**Change in volume per atom and density of states near the Fermi level of point defects in crystals that contain ruthenium**

We ran LDA calculations in Quantum ESPRESSO for 8 point defects in crystals that contain ruthenium. The table shows the resulting change in volume per atom and density of states near the Fermi level.

\begin{tabular}{lrrrr}
\hline
crystal & crystal structure & defect & change in volume (\%) & DOS within 0.4 eV of the Fermi level (states/eV per atom) \\
\hline
Ru5Mo & P-6m2 & 5\% Co & -0.89 & 0.919 \\
AlRu & CsCl type & Au-doped, cell of 32 atoms & 1.15 & 0.770 \\
NbRu3 & Cu3Au type & 25\% Zr & 1.33 & 1.088 \\
NbAlRu2 & P4/mmm & 12.5\% Ga & 0.10 & 0.323 \\
TiRu & CsCl type & 25\% Zn & -2.27 & 0.603 \\
Cu2Ru3Mo & P-6m2 & 16.7\% Au & 2.15 & 0.936 \\
RhRu9 & P-6m2 & 11.1\% Pd & 0.87 & 0.892 \\
PtRu3 & P-6m2 & 16.7\% Ag, −1\% biaxial strain in the (0001) plane & 2.56 & 1.039 \\
\hline
\end{tabular}

NbRu3 with 25% Zr has the highest density of states near the Fermi level, at 1.088 states/eV per atom. NbAlRu2 with 12.5% Ga has the lowest density of states near the Fermi level, at 0.323 states/eV per atom. Crystals with a higher density of states near the Fermi level mostly have a larger change in volume per atom as well.

Ru5Mo with 5% Co and Au-doped AlRu break the trend. With 0.919 states/eV per atom, the density of states near the Fermi level of Ru5Mo with 5% Co is higher than the 0.770 states/eV per atom of Au-doped AlRu. The change in volume per atom of Ru5Mo with 5% Co is smaller, though: -0.89 % against 1.15 %. The density of states near the Fermi level of Ru5Mo with 5% Co is 0.919 states/eV per atom, close to the 0.936 states/eV per atom of Cu2Ru3Mo with 16.7% Au. Yet the change in volume per atom is -0.89 % for Ru5Mo with 5% Co and 2.15 % for Cu2Ru3Mo with 16.7% Au.